**Calculated ionisation energy, electron affinity and band gap for sheets that contain hafnium**

This entry lists 8 sheets that contain hafnium together with their ionisation energy, electron affinity and band gap, which I obtained from optB86b-vdW calculations in VASP 6.6.1. The crystal structures were relaxed beforehand with PBE+D3(BJ), not with the method used here.

| crystal | form | ionisation energy (eV) | electron affinity (eV) | band gap (eV) |
|---|---|---|---|---|
| HfS3 | single layer | 6.0 | 4.99 | 1.05 |
| ZrHf2S6 | single layer | 6.5 | 5.34 | 1.15 |
| Zr2HfS6 | single layer | 6.5 | 5.40 | 1.10 |
| ZrHfS4 | 2 layers | 6.5 | 5.45 | 1.02 |
| Hf2TiS6 | 2 layers | 6.3 | 5.77 | 0.49 |
| ZrHfSe2S2 | single layer | 5.9 | 5.42 | 0.45 |
| HfSe2 | turned 180°, Se over a hollow | 6.2 | 5.70 | 0.51 |
| HfS2 | 3 layers | 6.4 | 5.38 | 1.07 |

- The electron affinity ranges from 4.99 eV for HfS3 to 5.77 eV for Hf2TiS6.
- Crystals with a larger electron affinity mostly have a smaller band gap, though not without exceptions.
- An exception I find is Zr2HfS6, whose electron affinity (5.40 eV) is larger than that of HfS3 (4.99 eV) while its band gap (1.10 eV) is larger than that of HfS3 (1.05 eV).
- The electron affinity hardly differs between ZrHfS4 (5.45 eV) and ZrHfSe2S2 (5.42 eV), while the band gap does, 1.02 eV against 0.45 eV.